Calculated outward shift of the neighbours and maximum shift of a host atom for point defects in crystals that contain germanium

Calculations with SevenNet-0+D3(BJ) in SevenNet were carried out for 14 point defects in crystals that contain germanium, and the resulting outward shift of the neighbours and maximum shift of a host atom are collected in the table.

| crystal | crystal structure | defect | mean outward shift of neighbours (Å) | max. shift of a host atom (Å) |
|---|---|---|---|---|
| Zr2SiGeO8 | I-4 | Zr vacancy (site 2 of 2), cell of 23 atoms | 0.199 | 0.48 |
| SiGe3N4O2 | P1 | Ge vacancy (site 1 of 3), cell of 29 atoms | -0.017 | 0.20 |
| Ba2ZnGe2O7 | P-42_1m | Ba vacancy, cell of 23 atoms | 0.184 | 0.39 |
| K2GeF6 | P-3m1 | K vacancy, cell of 26 atoms | 0.037 | 0.16 |
| Si2GeN4 | P2_1/m | Ge vacancy, cell of 27 atoms | 0.029 | 0.11 |
| Mg2TiGeO6 | R3 | Mg-on-Ge antisite, cell of 40 atoms | 0.124 | 0.14 |
| Si3Ge3N8 | C2 | N vacancy (site 4 of 4), cell of 27 atoms | -0.064 | 0.28 |
| ZnGeAs2 | I-42d | As-on-Ge antisite, cell of 32 atoms | 0.014 | 0.02 |
| Si5GeN8 | I-4 | N vacancy (next to 1 Ge and 2 Si), cell of 27 atoms | -0.123 | 0.35 |
| BaGaGeH | Cm | Ba vacancy, +4.5% biaxial strain in the (11-20) plane, cell of 31 atoms | 0.008 | 0.12 |
| Si2Ge3SnN8 | Pm | Ge vacancy (site 2 of 3), cell of 27 atoms | 0.008 | 0.16 |
| Si7Ge8Sn | F-43m | Sn-on-Ge antisite (next to 3 Si and 1 Sn), cell of 32 atoms | 0.121 | 0.12 |
| Ge3N4 | P6_3/m | Ge vacancy, cell of 27 atoms | -0.077 | 0.18 |
| TiGeO4 | I4_1/a | Ge vacancy, cell of 23 atoms | 0.316 | 0.37 |

Of all entries, the Zr vacancy in Zr2SiGeO8 has the largest maximum shift of a host atom, at 0.48 Å, while the As-on-Ge antisite in ZnGeAs2 has the smallest maximum shift of a host atom, at 0.02 Å. In this set of crystals, outward shift of the neighbours and maximum shift of a host atom do not appear to be related in any clear way. The 5 crystals that contain oxygen have a mean maximum shift of a host atom of 0.32 Å. For the remaining crystals it is 0.17 Å.